Below are density, formation energy, minimum optical phonon frequency and maximum zone-centre phonon frequency without LO shift for 8 crystals of space group P4_2/mnm. All numbers come from our own SevenNet-0 calculations in SevenNet.

```
crystal   density (g/cm³)  formation energy (eV/atom)  min. optical phonon at Γ (cm⁻¹)  max. phonon at Γ, no LO shift (cm⁻¹)
Nb2CdSe6            5.443                     −0.5052                              −67                                   243
ZrO2                5.109                     −3.3335                              100                                   715
MgNb2Se6            5.044                     −0.6655                              −53                                   246
CaNb2Se6            4.745                     −0.8272                              −56                                   241
MgNb2O6             4.744                     −2.6282                             −119                                   813
TiO2                4.131                     −3.0586                              −85                                   743
Li3AgO3             3.780                     −1.3084                               72                                   548
MgNb2S6             3.430                     −0.8347                             −103                                   403
```

We see a general tendency for a higher maximum zone-centre phonon frequency without LO shift to go with a lower formation energy. MgNb2O6 and ZrO2 do not fit the tendency. With the higher maximum zone-centre phonon frequency without LO shift (813 cm⁻¹ against 715 cm⁻¹), MgNb2O6 still has the higher formation energy (−2.6282 eV/atom against −3.3335 eV/atom). Mean maximum zone-centre phonon frequency without LO shift: 705 cm⁻¹ for the 4 crystals that contain oxygen, 283 cm⁻¹ for all others. The maximum zone-centre phonon frequency without LO shift spans from 241 cm⁻¹ for CaNb2Se6 to 813 cm⁻¹ for MgNb2O6. Negative entries in the phonon table stand for imaginary frequencies. An imaginary frequency means that the structure is not stable in this form.